Crystals that contain silicon and their minimum direct gaps

The minimum direct gaps of 14 crystals that contain silicon were calculated with HSE06 in VASP, and the results are collected in the following table. All values refer to crystal structures that had been relaxed with PBE in an earlier step. The mean atomic mass is included for reference. It is derived from the formula rather than from the calculations.

| crystal | minimum direct gap (eV) | mean atomic mass (u) |
|---|---|---|
| SiC (zinc blende) | 5.73 | 20 |
| SiSnC2 (P-4m2) | 2.77 | 43 |
| Si3N4 (P6_3/m) | 5.93 | 20 |
| ZrSiC2 (P6_3mc) | 1.62 | 36 |
| SiC7 (P-43m) | 4.00 | 14 |
| Si3GeO8 (C2/m) | 5.57 | 24 |
| Si2CO6 (C2) | 8.24 | 18 |
| SiGe2C3 (Cm) | 2.25 | 35 |
| Si3CO8 (C2) | 7.70 | 19 |
| SnSiO4 (P-3m1) | 3.35 | 35 |
| Hf2SiN4 (I-42d) | 2.84 | 63 |
| Si3P4 (P6_3) | 1.27 | 30 |
| WSi2PbO8 (Pm) | 2.02 | 48 |
| ZnSiN2 (P2_1/c) | 4.59 | 30 |

A higher mean atomic mass is, for most entries, accompanied by a smaller minimum direct gap. This does not apply to every pair. Hf2SiN4 has a higher mean atomic mass than Si3P4 (63 u and 30 u) and nevertheless a larger minimum direct gap (2.84 eV and 1.27 eV).